**The band gaps of crystals that contain oxygen**

None of the numbers in this table were measured. They are the band gaps of 8 crystals that contain oxygen, computed with HSE06 in the unnamed plane-wave code. Before these calculations, each structure was relaxed with another method, LDA. Only the mean atomic mass does not come from the calculations, since it is determined by the formula.

```
crystal     structure  mean atomic mass (u)  band gap (eV)
ScAl2GaO6          R3                  26.5            6.7
SrCaTiSnO6       Pmm2                  39.0            4.9
LaLuAl2O6      P4/mmm                  46.4            4.7
La2MnFeO6       Fm-3m                  48.5            0.0
CeO2           rutile                  57.4            4.1
CeO2         I4_1/amd                  57.4            3.6
CdO          wurtzite                  64.2            1.1
In2O            Pn-3m                  81.9            0.0
```

As a rule of thumb, the band gap runs against the mean atomic mass here. A crystal whose mean atomic mass is higher mostly has a band gap that is smaller. The tendency does not hold everywhere. Compared with La2MnFeO6, CeO2 (rutile) has a higher mean atomic mass (57.4 u against 48.5 u) but a larger band gap (4.1 eV against 0.0 eV).